We begin with a table of 8 crystals that contain lead and their shear modulus, minimum optical phonon frequency, elastic constant C12 and Debye temperature. The values come from calculations with PBEsol, carried out in VASP.

```
crystal,shear modulus (GPa),min. optical phonon at Γ (cm⁻¹),C12 (GPa),elastic Debye temperature (K)
Lu3PbC (Pm-3m),70.0,87,36,290
MgCdPb2P4 (I-4),23.3,52,46,234
MgPbO3 (R3c),68.2,130,101,431
ZrPb2O6 (P-3m1),60.8,79,119,374
Sn4PbS5 (I4/mmm),31.8,28,65,269
La2TiPbO6 (R-3),41.9,76,109,331
Cs2PbCl6 (Fm-3m),5.9,45,8,127
MgSnPbSe3 (P3m1),29.0,56,36,240
```

Of all the crystals listed, ZrPb2O6 has the highest elastic constant C12, at 119 GPa. The lowest elastic constant C12 belongs to Cs2PbCl6, at 8 GPa. If we compare the Debye temperature with the elastic constant C12, we see a general tendency for a higher Debye temperature to come with a higher elastic constant C12. An exception is Lu3PbC. Its Debye temperature (290 K) is higher than that of MgCdPb2P4 (234 K), while its elastic constant C12 (36 GPa) is lower than that of MgCdPb2P4 (46 GPa). The 3 crystals that contain oxygen have a mean elastic constant C12 of 110 GPa, while the others average 38 GPa.